## Band gaps of crystals with the rock-salt structure

For 7 crystals with the rock-salt structure, the table gives band gaps as calculated with r2SCAN0 in VASP. Only the formula is needed for the mean atomic mass, so this column is not a calculated result.

| crystal | mean atomic mass (u) | band gap (eV) |
|---|---|---|
| AgBr | 94 | 3.1 |
| CaSe | 60 | 4.0 |
| KI | 83 | 6.0 |
| CaO | 28 | 6.4 |
| KBr | 60 | 6.7 |
| NaCl | 29 | 7.8 |
| KF | 29 | 9.4 |

The band gap is largest for KF (9.4 eV) and smallest for AgBr (3.1 eV). As a rule, a higher mean atomic mass goes with a smaller band gap in this table. Against the trend, the band gap of NaCl (7.8 eV) is larger than that of CaO (6.4 eV), even though the mean atomic mass of NaCl is higher, 29 u against 28 u. Taking the 3 crystals that contain potassium as one group, their mean band gap is 7.4 eV, against 5.3 eV for the rest.